# Density of states near the Fermi level and maximum shift of a host atom of point defects in crystals that contain ruthenium

The density of states near the Fermi level and maximum shift of a host atom given here for 10 point defects in crystals that contain ruthenium are calculated values, obtained with PBE in GPAW.

| crystal | crystal structure | defect | DOS within 0.4 eV of the Fermi level (states/eV per atom) | max. shift of a host atom (Å) |
|---|---|---|---|---|
| TaRu3 | Cu3Au type | Ru-on-Ta antisite, cell of 32 atoms | 1.086 | 0.06 |
| GaRu | CsCl type | Ga vacancy, cell of 31 atoms | 0.954 | 0.06 |
| NbRu6Mo | P4/mmm | C interstitial, +2% biaxial strain in the (001) plane, cell of 33 atoms | 0.927 | 0.11 |
| La2FeRuSi2 | P-4m2 | La vacancy, cell of 23 atoms | 0.815 | 0.06 |
| LaAlRu | Imma | Al-on-Ru antisite, +2.25% biaxial strain in the (001) plane, cell of 24 atoms | 0.695 | 0.26 |
| CaRu2Ge2 | I4/mmm | Ge vacancy, cell of 24 atoms | 0.671 | 0.32 |
| LaRu2Si2 | I4/mmm | Si-on-Ru antisite, cell of 25 atoms | 0.580 | 0.12 |
| LaAl2Ru2B | P4/mmm | Ru-on-Al antisite, cell of 24 atoms | 0.561 | 0.09 |
| NiRuGe4 | R-3m | Ru-on-Ni antisite, cell of 24 atoms | 0.511 | 0.05 |
| Al2CoRu | Heusler | Al-on-Co antisite, cell of 32 atoms | 0.350 | 0.11 |

The maximum shift of a host atom shows no clear dependence on the density of states near the Fermi level among these crystals.